# Defect formation energy and outward shift of the neighbours of copper vacancies

The following table gives the defect formation energy and outward shift of the neighbours for 10 copper vacancies. Every entry is the result of a PBE calculation performed with VASP.

| crystal | crystal structure | defect | defect formation energy (eV) | mean outward shift of neighbours (Å) |
|---|---|---|---|---|
| CuScO2 | P6_3/mmc | Cu vacancy, cell of 31 atoms | 1.245 | 0.102 |
| AlCuO2 | P6_3/mmc | Cu vacancy, cell of 31 atoms | 1.138 | 0.049 |
| TaCu3Se4 | P-43m | Cu vacancy, cell of 31 atoms | 0.978 | 0.018 |
| CuPt | P4/mmm | Cu vacancy (next to 12 Cu), cell of 23 atoms | 0.953 | -0.041 |
| Cu5Ag3O4 | P2/m | Cu vacancy (8-fold site), cell of 23 atoms | 0.807 | 0.011 |
| Cu3SbS4 | I-42m | Cu vacancy (site 1 of 2), cell of 31 atoms | 0.737 | -0.028 |
| RbCu4S3 | P4/mmm | Cu vacancy, cell of 31 atoms | 0.264 | -0.009 |
| Cu2Sb | P4/nmm | Cu vacancy (9-fold site), cell of 23 atoms | 0.111 | -0.032 |
| Cu2O | Pn-3m | Cu vacancy, cell of 47 atoms | -0.233 | -0.049 |
| CuI | zinc blende | Cu vacancy, cell of 31 atoms | -0.433 | -0.019 |

Looking down the table, I see that the crystals with a larger outward shift of the neighbours mostly show a higher defect formation energy too. I note an exception in the Cu vacancy in RbCu4S3 and the Cu vacancy in CuPt. Although the Cu vacancy in RbCu4S3 has a larger outward shift of the neighbours (-0.009 Å) than the Cu vacancy in CuPt (-0.041 Å), its defect formation energy of 0.264 eV is lower than the 0.953 eV found for the Cu vacancy in CuPt. I find another exception in the Cu vacancy in CuI and the Cu vacancy in Cu2Sb. With an outward shift of the neighbours of -0.019 Å, the Cu vacancy in CuI exceeds the Cu vacancy in Cu2Sb (-0.032 Å), but the defect formation energy of the Cu vacancy in CuI, -0.433 eV, is lower than the 0.111 eV found for the Cu vacancy in Cu2Sb. No crystal in the table exceeds the Cu vacancy in CuScO2 in defect formation energy (1.245 eV), and none falls below the Cu vacancy in CuI (-0.433 eV). For the defect energies, I take the pure elements as the source and sink of atoms and consider only neutral defects.